Computed values for crystals of three elements: density, volume per atom and band gap

This table collects the calculated density, volume per atom and band gap of 9 crystals of three elements. All values come from r2SCAN+D3(BJ) calculations carried out in the unnamed plane-wave code.

```
crystal   structure  density (g/cm³)  volume per atom (Å³)  band gap (eV)
InSbS          C2/m            5.031                 29.56            1.2
BiAsTe3        C2/m            6.917                 32.01            0.3
AuSn2Bi2       C222           10.339                 27.38            0.0
Ti3AlN2    P6_3/mmc            4.709                 11.67            0.0
Bi3SbTe6         Cm            7.296                 34.47            0.6
Bi2TeSe2       R-3m            7.575                 30.84            1.0
ZnSn2O3      P2_1/m            5.692                 17.06            1.2
MgMoN2     P6_3/mmc            6.459                  9.53            0.9
TaSnS4        P-6m2            5.649                 20.96            0.0
```

Within this set of crystals, the band gap cannot be read off from the volume per atom.